### Calculated distance to the site's neighbours and change in volume per atom of lead-doped crystals that contain oxygen

The table lists the distance to the site's neighbours and change in volume per atom of 11 lead-doped crystals that contain oxygen, calculated with SevenNet-0 in SevenNet.

| crystal | crystal structure | defect | mean distance to neighbours (Å) | change in volume (%) |
|---|---|---|---|---|
| Li3AlGa2O6 | C2/m | Pb-doped, cell of 48 atoms | 2.430 | 7.4 |
| AlFe2O4 | spinel | Pb-doped, cell of 28 atoms | 2.247 | 7.1 |
| Li2TaNbO6 | R3 | Pb-doped, cell of 40 atoms | 2.530 | 5.5 |
| ScB3O6 | C2 | Pb-doped, cell of 40 atoms | 2.408 | 4.6 |
| NbGaO4 | C2/m | Pb-doped, cell of 36 atoms | 2.235 | 3.9 |
| HfSnO4 | Pmn2_1 | Pb-doped, cell of 24 atoms | 2.172 | 1.9 |
| Sc2AlGaO6 | R3 | Pb-doped, cell of 40 atoms | 2.263 | 1.6 |
| ScGa2InO6 | R3 | Pb-doped, cell of 40 atoms | 2.315 | 1.2 |
| BiVO4 | I4_1/a | Pb-doped, cell of 24 atoms | 2.559 | 1.0 |
| AlInO3 | R3c | Pb-doped, cell of 40 atoms | 2.314 | 0.8 |
| LaAlO3 | R-3c | Pb-doped, cell of 40 atoms | 2.754 | 0.1 |

The distance to the site's neighbours ranges from 2.172 Å for Pb-doped HfSnO4 to 2.754 Å for Pb-doped LaAlO3. Across these crystals, the distance to the site's neighbours gives no clear indication of the change in volume per atom.